### Calculated minimum direct gaps for crystals that contain aluminium

None of the numbers in this table were measured. They are the minimum direct gaps of 13 crystals that contain aluminium, computed with PW91 in Quantum ESPRESSO 7.5. These calculations start from structures that had already been relaxed, using PBEsol rather than the method applied here. One column is different in kind: the mean atomic mass is simply worked out from the formula of each crystal.

| crystal | structure | minimum direct gap (eV) | mean atomic mass (u) |
|---|---|---|---|
| AlF3 | R-3c | 8.024 | 20.99 |
| ZnAl2O4 | spinel | 4.096 | 26.19 |
| MgAlGaO4 | R3m | 3.050 | 26.43 |
| GaAlN2 | P3m1 | 2.921 | 31.18 |
| AlInO3 | P6_3/mmc | 2.700 | 37.96 |
| InAlN2 | Cm | 1.220 | 42.45 |
| AlAs | wurtzite | 1.740 | 50.95 |
| AlAs | Pa-3 | 0.359 | 50.95 |
| AlAs | zinc blende | 1.905 | 50.95 |
| AlBiO3 | R3c | 3.038 | 56.79 |
| Al3SbAs2 | P3m1 | 0.677 | 58.76 |
| Al2GaSb3 | Imm2 | 0.888 | 81.49 |
| InAlSb2 | P3m1 | 0.450 | 96.33 |

The largest minimum direct gap belongs to AlF3 (8.024 eV), while AlAs (Pa-3) has the smallest (0.359 eV). There is a general tendency in the table for a larger minimum direct gap to go along with a lower mean atomic mass. The tendency does not hold everywhere. Compared with InAlN2, AlBiO3 has a larger minimum direct gap (3.038 eV against 1.220 eV) but a higher mean atomic mass (56.79 u against 42.45 u). Of the crystals in the table, 3 contain antimony. Their mean minimum direct gap is 0.672 eV, against 2.905 eV for the others.